Table of density, formation energy and minimum optical phonon frequency: crystals that contain lithium

The table lists density, formation energy and minimum optical phonon frequency for 7 crystals that contain lithium, calculated with MACE-MPA-0 in MACE 0.3.16.

| crystal | density (g/cm³) | formation energy (eV/atom) | min. optical phonon at Γ (cm⁻¹) |
|---|---|---|---|
| LiCrRu2 (Heusler) | 8.810 | 0.109 | 118 |
| NaLiMn2Te4 (Pm) | 4.479 | −0.362 | −27 |
| LiCu3O2 (Pn-3m) | 5.799 | −0.461 | −157 |
| SrLi2Ta2Te7 (I4/mmm) | 6.632 | −0.506 | −50 |
| LiBiO2 (R-3m) | 7.375 | −1.467 | −163 |
| Li2Nb2ZnO7 (I4/mmm) | 4.223 | −2.224 | −166 |
| LiLuO2 (R-3m) | 7.627 | −3.107 | 85 |

- The density is mostly higher where the minimum optical phonon frequency is higher.
- Compare NaLiMn2Te4 with LiBiO2. With −27 cm⁻¹, NaLiMn2Te4 has the higher minimum optical phonon frequency (against −163 cm⁻¹), yet its density of 4.479 g/cm³ is lower than the 7.375 g/cm³ of LiBiO2.
- LiBiO2 and Li2Nb2ZnO7 have nearly the same minimum optical phonon frequency (−163 cm⁻¹ and −166 cm⁻¹) but clearly different densities (7.375 g/cm³ and 4.223 g/cm³).
- The density is highest for LiCrRu2, at 8.810 g/cm³, and lowest for Li2Nb2ZnO7, at 4.223 g/cm³.

The table gives imaginary frequencies with a minus sign. Their presence means that the structure is not stable in this form.